# Oxygen vacancies in crystals that contain oxygen: maximum shift of a host atom, defect formation energy and maximum gap near the Fermi level

Here we collect calculated maximum shift of a host atom, defect formation energy and maximum gap near the Fermi level for 12 oxygen vacancies in crystals that contain oxygen. The calculations used PBE and were run in VASP 6.6.1.

| crystal | crystal structure | defect | max. shift of a host atom (Å) | defect formation energy (eV) | max. gap near the Fermi level (eV) |
|---|---|---|---|---|---|
| GaInCdO4 | Imma | O vacancy (next to 1 Cd, 1 Ga and 2 In), cell of 27 atoms | 0.465 | 3.3 | 0.400 |
| GeSnO4 | I4_1md | O vacancy (next to 2 Ge and 1 Sn), cell of 35 atoms | 0.264 | 3.7 | 0.621 |
| Mg3Zn4O7 | R3m | O vacancy (site 1 of 7), cell of 41 atoms | 0.172 | 4.2 | 0.875 |
| MgZn3O4 | Pmm2 | O vacancy (next to 2 Mg and 2 Zn), cell of 31 atoms | 0.247 | 4.7 | 1.742 |
| MgAl4CdO8 | F-43m | O vacancy (next to 3 Al and 1 Mg), cell of 27 atoms | 0.124 | 6.6 | 1.769 |
| K2NaNb3O9 | P3m1 | O vacancy (site 3 of 3), cell of 29 atoms | 0.352 | 4.9 | 1.774 |
| SiSn3O8 | Cmmm | O vacancy (next to 1 Si), cell of 23 atoms | 0.648 | 3.6 | 1.790 |
| KLiTa2O6 | Pmm2 | O vacancy (next to 2 Ta), cell of 29 atoms | 0.096 | 6.3 | 1.931 |
| ZrTi3O8 | P1 | O vacancy (site 6 of 8), cell of 23 atoms | 0.131 | 4.9 | 2.270 |
| Al2GaInO6 | R3 | O vacancy (3-fold site), cell of 39 atoms | 0.482 | 4.8 | 2.316 |
| LuTaO4 | C2/c | O vacancy (4-fold site), cell of 23 atoms | 0.100 | 5.9 | 2.374 |
| SiO2 | P3_121 | O vacancy, cell of 26 atoms | 0.671 | 1.1 | 5.471 |

Crystals with a larger maximum shift of a host atom mostly have a lower defect formation energy, though this is a tendency and not a strict rule. The O vacancy in K2NaNb3O9 and the O vacancy in Mg3Zn4O7 go against this trend. The O vacancy in K2NaNb3O9 has the larger maximum shift of a host atom of the two (0.352 Å against 0.172 Å), yet its defect formation energy (4.9 eV) is higher than that of the O vacancy in Mg3Zn4O7 (4.2 eV). Looking at the maximum shift of a host atom column, the largest value is 0.671 Å for the O vacancy in SiO2 and the smallest is 0.096 Å for the O vacancy in KLiTa2O6.

We treat only neutral defects, and the defect energies assume that atoms are exchanged with the pure elements.